For 12 crystals of space group Pm we calculated the density, mean nearest-neighbour distance and formation energy with PBEsol, using VASP. The results are collected in the table below. The mean atomic mass is listed for reference only. It is taken from the formula and was not calculated.

```
crystal	density (g/cm³)	mean nearest-neighbour distance (Å)	mean atomic mass (u)	formation energy (eV/atom)
La2ScTiO6	5.1	2.05	46.66	-3.383
BaSrTe2O6	5.6	2.04	57.61	-2.018
NiAuPd2Si4	8.3	2.39	72.61	-0.413
Cd3Pt3Sn2	12.5	2.71	144.99	-0.288
Al5GaSb5As	4.4	2.60	74.03	-0.142
Mg2In2HgSn	7.1	3.06	99.59	-0.120
AlGa4In3Sb8	5.5	2.68	101.53	-0.073
Cu3AgPt2	14.0	2.59	114.78	-0.059
Mg2In2HgSi	6.4	2.80	84.49	-0.035
NaScAl4	2.5	2.83	29.31	0.011
Si5Ge11	4.5	2.40	58.71	0.018
Si4GeC3	3.7	1.94	27.63	0.075
```

In most rows, a higher density is paired with a higher mean atomic mass. Treat this as a tendency, not a rule. NiAuPd2Si4 and AlGa4In3Sb8 go against this tendency. The density of NiAuPd2Si4 (8.3 g/cm³) is higher than that of AlGa4In3Sb8 (5.5 g/cm³), yet its mean atomic mass (72.61 u) is lower than the mean atomic mass of AlGa4In3Sb8 (101.53 u). Density equals mean atomic mass divided by volume per atom. The atoms of AlGa4In3Sb8 are heavier than those of NiAuPd2Si4, but they occupy 30.9 Å³ each against 14.5 Å³. The larger volume is enough to make AlGa4In3Sb8 the less dense crystal. BaSrTe2O6 and Al5GaSb5As are a further exception. The density is higher for BaSrTe2O6 (5.6 g/cm³) than for Al5GaSb5As (4.4 g/cm³), but the mean atomic mass does not follow, since 57.61 u for BaSrTe2O6 is lower than 74.03 u for Al5GaSb5As. Al5GaSb5As is the less dense of the two even though its atoms are heavier. The reason is that they take up more room: the volume per atom is 28.1 Å³ for Al5GaSb5As against 17.1 Å³ for BaSrTe2O6. Density is mean atomic mass divided by volume per atom, so the extra volume more than cancels the extra mass. Averaged over the 3 crystals that contain aluminium, the density is 4.1 g/cm³, compared with 7.5 g/cm³ for the remaining crystals. Of the crystals listed, Cu3AgPt2 has the highest density (14.0 g/cm³) and NaScAl4 has the lowest density (2.5 g/cm³).